Calculated Young's modulus and lattice thermal conductivity at 300 K of crystals with the half-Heusler structure that contain silicon

In this exercise we work with 6 crystals with the half-Heusler structure that contain silicon, whose Young's modulus and lattice thermal conductivity at 300 K were computed at the PBEsol level in VASP.

```json
[
  {"crystal": "HfPdSi", "Young's modulus (GPa)": 171.55, "lattice thermal conductivity at 300 K (W/(m K))": 41.40},
  {"crystal": "HfNiSi", "Young's modulus (GPa)": 239.89, "lattice thermal conductivity at 300 K (W/(m K))": 31.89},
  {"crystal": "TiPtSi", "Young's modulus (GPa)": 195.09, "lattice thermal conductivity at 300 K (W/(m K))": 31.08},
  {"crystal": "HfPtSi", "Young's modulus (GPa)": 188.80, "lattice thermal conductivity at 300 K (W/(m K))": 27.44},
  {"crystal": "ZrPdSi", "Young's modulus (GPa)": 164.15, "lattice thermal conductivity at 300 K (W/(m K))": 25.55},
  {"crystal": "ScAuSi", "Young's modulus (GPa)": 131.75, "lattice thermal conductivity at 300 K (W/(m K))": 13.27}
]
```

Next, set lattice thermal conductivity at 300 K against Young's modulus. On the whole, the crystals with a higher lattice thermal conductivity at 300 K are those with a higher Young's modulus. Against the tendency, HfPdSi combines a higher lattice thermal conductivity at 300 K than TiPtSi (41.40 W/(m K) against 31.08 W/(m K)) with a Young's modulus that is lower (171.55 GPa against 195.09 GPa). The 3 crystals that contain hafnium have a mean Young's modulus of 200.08 GPa. The others average 163.66 GPa.